**Computed change in volume per atom and distance to the site's neighbours across point defects in crystals that contain chlorine**

The table below lists the change in volume per atom and distance to the site's neighbours of 13 point defects in crystals that contain chlorine, all calculated with SevenNet-0 in SevenNet.

| crystal | crystal structure | defect | change in volume (%) | mean distance to neighbours (Å) |
|---|---|---|---|---|
| CsCl | rock salt | Ba-doped, cell of 32 atoms | 0.411 | 3.0924 |
| Li2BrCl | P4/mmm | Mg-doped, cell of 32 atoms | 1.271 | 2.5918 |
| Sr2NCl | R-3m | C-doped, +1% biaxial strain in the (0001) plane, cell of 28 atoms | 0.467 | 2.6916 |
| LaCl3 | P6_3/m | S-doped, cell of 24 atoms | 1.125 | 3.2951 |
| Cu3TeS3Cl | Cm | 8.33% Cd, −1.6% biaxial strain in the (10-10) plane | 1.546 | 2.5703 |
| BaMgCl2F2 | Cm | Se-doped, cell of 24 atoms | 0.652 | 2.6086 |
| NaAgCl2 | P3m1 | 16.7% Cd | 2.223 | 2.7773 |
| Cs2ClF | R-3m | Sr-doped, −1.2% biaxial strain in the (0001) plane, cell of 28 atoms | -1.487 | 2.7275 |
| Li6ClF5 | P2/m | O-doped, cell of 24 atoms | -5.801 | 2.0549 |
| LiAgCl2 | C2/m | Cd-doped, cell of 32 atoms | 1.304 | 2.6605 |
| CaClF | Pmmn | 25% Se, +1.2% biaxial strain in the (100) plane | 1.469 | 3.2440 |
| PbClF | P6_3/mmc | 12.5% O | 1.891 | 2.2914 |
| K2PdCl6 | Fm-3m | 16.7% S | -3.662 | 2.2463 |

We see no clear connection between the change in volume per atom and the distance to the site's neighbours across these crystals.